## Crystals of space group I-42m compared by lattice parameter c and minimum direct gap

Take 8 crystals of space group I-42m. Their lattice parameter c and minimum direct gap were worked out with RPBE in VASP, and that is what the table shows.

| crystal | c (Å) | minimum direct gap (eV) |
|---|---|---|
| ScAl2GaO6 | 7.03 | 2.129 |
| ScAl2InO6 | 7.26 | 1.645 |
| CaTiAl2O6 | 7.29 | 1.555 |
| LuScAl2O6 | 7.32 | 3.132 |
| BaTiAl2O6 | 7.34 | 1.822 |
| SrTiAl2O6 | 7.36 | 1.605 |
| TiAl2PbO6 | 7.37 | 1.535 |
| YScAl2O6 | 7.38 | 3.051 |

If you run down the column, YScAl2O6 has the largest lattice parameter c at 7.38 Å, and ScAl2GaO6 has the smallest at 7.03 Å. If you try to line up the minimum direct gaps against the lattice parameters c, no clear pattern comes out for these crystals.